Calculations with PBEsol in the unnamed plane-wave code gave volume per atom, formation energy and static permittivity for 15 crystals that contain nitrogen, as tabulated below.

```
crystal              volume per atom (Å³)  formation energy (eV/atom)  static relative permittivity
ScGaN2 (P3m1)                        12.7                     -1.1203                         12.30
SiGe4SnN8 (Pm)                       12.6                     -0.2045                         11.74
Si2N2O (Cmc2_1)                      12.0                     -1.7321                          6.30
Ta2Zn3CdN6 (C2)                      11.9                     -0.3985                         24.22
AlGa4InN6 (Cm)                       11.9                     -0.5980                         10.74
Zr2HfSi3N8 (P1)                      11.6                     -1.2140                         20.51
Hf3Si3N8 (R3)                        11.5                     -1.2331                         19.65
Si3Ge3N8 (Pm)                        11.4                     -0.6750                          9.12
Ca2LiMg2B3N6 (Fmmm)                  11.2                     -1.0208                         17.26
Sc2AlIn2N5 (R-3m)                    11.1                     -0.9490                         36.23
ScAl5N6 (P3m1)                       11.0                     -1.4691                          9.81
ZnH4SeN2 (P2_1)                      11.0                     -0.3263                          6.07
MgSiN2 (Pna2_1)                      10.7                     -1.2771                          8.81
ScAlN2 (C2/m)                         9.8                     -1.6012                         40.50
B3P2C6N (P1)                          7.4                      0.1483                          8.25
```

ScAlN2 has the highest static permittivity, 40.50, and ZnH4SeN2 the lowest, 6.07. Across these crystals, formation energy and static permittivity vary without a clear connection.